Using optB86b-vdW in VASP 6.6.1, the effective hole mass, band gap and effective electron mass were calculated for 9 crystals that contain sulfur, and these values make up the table below. The crystal structures used here had already been relaxed with r2SCAN+D3(BJ) before these calculations were carried out. The column for mean atomic mass follows from the formula alone and is therefore not a calculated result.

```
crystal      structure  hole mass (mₑ)  band gap (eV)  electron mass (mₑ)  mean atomic mass (u)
HfS2            P6_3mc           0.791          1.111                0.61                 80.87
SnS2            P6_3mc           1.415          1.234                0.39                 60.94
GaIn3Te2S2        P3m1           1.376          0.463                0.11                 91.69
Sn4TeSe4S3        P3m1           0.632          0.531                0.36                 84.54
WMoSe2S2            Pm           0.846          0.855                0.62                 83.64
ZrS2            P6_3mc           0.863          0.965                0.69                 51.78
GaIn3TeSeS2       P3m1           0.228          0.572                0.12                 85.61
WMo3Te2S6         Imm2           2.857          0.361                0.53                 76.60
InSbS             C2/m           0.559          0.803                0.17                 89.55
```

The mean atomic mass and the effective electron mass appear to be inversely linked, since a higher mean atomic mass generally comes with a smaller effective electron mass in this set. Not all crystals fit this pattern, as the case of WMoSe2S2 and SnS2 shows: the mean atomic mass of WMoSe2S2 is higher (83.64 u against 60.94 u), while its effective electron mass is larger (0.62 mₑ against 0.39 mₑ). If the table is split into the 3 crystals that contain indium and the others, the mean effective electron mass is 0.13 mₑ for the first group and 0.53 mₑ for the second. Sn4TeSe4S3 and WMoSe2S2 have nearly the same mean atomic mass (84.54 u and 83.64 u), but their effective electron mass differs clearly, being 0.36 mₑ for Sn4TeSe4S3 and 0.62 mₑ for WMoSe2S2. However, such calculations say nothing about whether all of these crystals can be made, and some exist only as theoretical structures.